The table lists the density and lattice parameter a of 14 crystals of space group P31m that contain nitrogen, calculated with PET-OMat-S+D3(BJ) in UPET. The mean atomic mass follows from the formula of each crystal and therefore does not depend on the calculations.

| crystal | density (g/cm³) | mean atomic mass (u) | a (Å) |
|---|---|---|---|
| AlB5N6 | 3.49 | 13.8 | 4.59 |
| Sc5AlN6 | 3.65 | 28.0 | 6.28 |
| Mg3Si2SnN6 | 3.93 | 27.7 | 5.52 |
| AlGa5N6 | 5.62 | 38.3 | 5.51 |
| Al2Ga9InN12 | 5.74 | 40.2 | 5.56 |
| ZrTi2Zn3N6 | 5.80 | 38.9 | 5.44 |
| Zr2TiZn3N6 | 6.03 | 42.5 | 5.57 |
| AlGa9In2N12 | 6.03 | 43.8 | 5.62 |
| AlGa3In2N6 | 6.03 | 45.8 | 5.72 |
| AlGa2In3N6 | 6.15 | 49.6 | 5.81 |
| ScIn5N6 | 6.27 | 58.6 | 6.14 |
| AlIn5N6 | 6.45 | 57.1 | 6.02 |
| GaIn5N6 | 6.73 | 60.7 | 6.06 |
| In5BN6 | 6.83 | 55.7 | 5.88 |

As a rule, a higher mean atomic mass goes with a larger lattice parameter a, though not in every case. Compare AlGa3In2N6 (mean atomic mass 45.8 u, lattice parameter a 5.72 Å) with Sc5AlN6 (mean atomic mass 28.0 u, lattice parameter a 6.28 Å). The mean atomic mass is higher for AlGa3In2N6, but the lattice parameter a is smaller, contrary to the tendency. The lattice parameter a is largest for Sc5AlN6 (6.28 Å) and smallest for AlB5N6 (4.59 Å).